We consider 11 point defects in crystals that contain boron. Their gap between filled and empty levels and maximum atomic spin moment were computed in VASP 6.6.1 at the r2SCAN level and are listed below. A prior relaxation with PBEsol provided the crystal structures.

```
crystal     crystal structure                                                                             defect  gap between filled and empty levels (eV)  max. spin moment of an atom (μB)
BPO4                      I-4                                                        P vacancy, cell of 29 atoms                                      1.07                               0.2
ScBO3                    R-3c                                                                             25% Sn                                      0.24                               0.4
Al3B5N8                    Cm                                                          S-doped, cell of 32 atoms                                      0.82                               0.2
BaGaBH2O3              P6_3/m                                                                             25% Ge                                      0.78                               0.2
Al3GaB2N6                  Cm                                                         Pb-doped, cell of 36 atoms                                      0.56                               0.2
AlBN2                    P3m1  B vacancy (site 2 of 2), −2% biaxial strain in the (0001) plane, cell of 31 atoms                                      0.00                               0.3
B2SbAs                    R3m                                                       As vacancy, cell of 27 atoms                                      0.00                               0.2
Al5BN6                     R3                                                   B interstitial, cell of 49 atoms                                      1.71                               0.3
Al3BN4                  P-42m          H interstitial, +2.4% biaxial strain in the (001) plane, cell of 33 atoms                                      0.48                               0.2
Li3BN2               I4_1/amd                                                        B vacancy, cell of 23 atoms                                      0.83                               0.3
CsBe2BO3F2                R32                                                  Cs interstitial, cell of 37 atoms                                      1.98                               0.3
```

In this table, the gap between filled and empty levels and the maximum atomic spin moment show no clear relation.